### Crystals that contain palladium, calculated mean nearest-neighbour distance, phonon-limited resistivity at 300 K and c-axis product of resistivity and mean free path

The table below holds mean nearest-neighbour distance, phonon-limited resistivity at 300 K and c-axis product of resistivity and mean free path for 9 crystals that contain palladium. All values were calculated with r2SCAN using the unnamed code.

```
crystal,mean nearest-neighbour distance (Å),resistivity from phonons at 300 K (μΩ cm),c-axis product of resistivity and mean free path (×10⁻¹⁶ Ω m²)
InAu2Pd (P4/mmm),2.885,13.3,9.9
Ti2Pd (I4/mmm),2.732,15.4,14.4
CuPd2 (I4/mmm),2.617,5.4,10.4
AgPd (WC type),2.817,3.5,13.1
ZnPd (P4/mmm),2.638,3.9,7.4
NiPdGe (P4/nmm),2.392,11.7,31.6
AuPdSn2 (P-3m1),2.767,12.4,12.9
Pd3Pt (P-6m2),2.739,20.2,8.4
SrCuPdGe2 (I-4m2),2.670,23.3,10.9
```

The largest c-axis product of resistivity and mean free path belongs to NiPdGe (31.6 ×10⁻¹⁶ Ω m²) and the smallest to ZnPd (7.4 ×10⁻¹⁶ Ω m²). In this set, c-axis product of resistivity and mean free path does not follow mean nearest-neighbour distance in any clear way.